Here are density, mean nearest-neighbour distance, formation energy and density of states near the Fermi level for 11 crystals of three elements. The calculations used r2SCAN and were carried out in VASP.

| crystal | structure | density (g/cm³) | mean nearest-neighbour distance (Å) | formation energy (eV/atom) | DOS within 0.2 eV of the Fermi level (states/eV per atom) |
|---|---|---|---|---|---|
| CsNbSe3 | cubic perovskite | 5.59 | 2.79 | -0.9666 | 0.436 |
| TiCoN2 | P3m1 | 5.74 | 1.91 | -0.8352 | 0.463 |
| SnSbO4 | I-4m2 | 5.85 | 2.09 | -1.5352 | 0.183 |
| In2SnTe4 | I-4m2 | 6.31 | 2.95 | -0.2615 | 0.384 |
| GaIn2Sb3 | P-3m1 | 6.90 | 2.96 | -0.0032 | 0.567 |
| LaCuO3 | R-3c | 7.25 | 2.05 | -2.2973 | 0.258 |
| SrPtSn3 | I4mm | 8.07 | 2.82 | -0.6524 | 0.313 |
| CuSn2Pb2 | Ccc2 | 9.22 | 2.82 | 0.1153 | 0.497 |
| Hf2SiGe3 | C2 | 9.74 | 2.68 | -0.4330 | 0.300 |
| Nb6GaPt | Pm-3 | 9.91 | 2.63 | -0.3574 | 1.411 |
| TaNbSi | Ima2 | 10.35 | 2.60 | -0.6178 | 0.570 |

The formation energy ranges from -2.2973 eV/atom for LaCuO3 to 0.1153 eV/atom for CuSn2Pb2. Crystals with a higher formation energy mostly have a larger mean nearest-neighbour distance as well.

Nb6GaPt and SrPtSn3 are one exception to this. The formation energy of Nb6GaPt is higher (-0.3574 eV/atom against -0.6524 eV/atom). Its mean nearest-neighbour distance is smaller (2.63 Å against 2.82 Å). A further case runs against the tendency. For TaNbSi, the formation energy is -0.6178 eV/atom, and for CsNbSe3 it is -0.9666 eV/atom. The mean nearest-neighbour distance of TaNbSi is smaller, at 2.60 Å compared to 2.79 Å for CsNbSe3.